# Table of effective hole mass, effective electron mass and minimum direct gap, crystals that contain barium

The table lists the effective hole mass, effective electron mass and minimum direct gap of 10 crystals that contain barium, calculated with r2SCAN in VASP.

| crystal | structure | hole mass (mₑ) | electron mass (mₑ) | minimum direct gap (eV) |
|---|---|---|---|---|
| Ba3ZrSn2O9 | P4/mmm | 1.8 | 0.278 | 2.5 |
| BaTiS3 | P3m1 | 1.0 | 1.042 | 1.0 |
| Ba3SeO2 | P-3m1 | 0.8 | 0.487 | 2.1 |
| Ba4BiPS | I4mm | 0.7 | 0.331 | 1.0 |
| BaAg2O2 | I4_1/amd | 0.7 | 0.891 | 2.2 |
| BaAu2O2 | I4_1/amd | 0.5 | 0.345 | 2.0 |
| Ba2NbBiO6 | I4/m | 0.4 | 0.612 | 2.6 |
| BaSrZnP2 | Cmc2_1 | 0.4 | 0.347 | 1.1 |
| BaTiAg2S4 | I222 | 0.3 | 0.721 | 0.6 |
| Ba2TaAsO6 | Fm-3m | 0.3 | 0.693 | 2.6 |

No clear relation between the minimum direct gap and the effective electron mass is seen in this table. Averaged over the 6 crystals that contain oxygen, the minimum direct gap is 2.3 eV. Averaged over the others, it is 0.9 eV.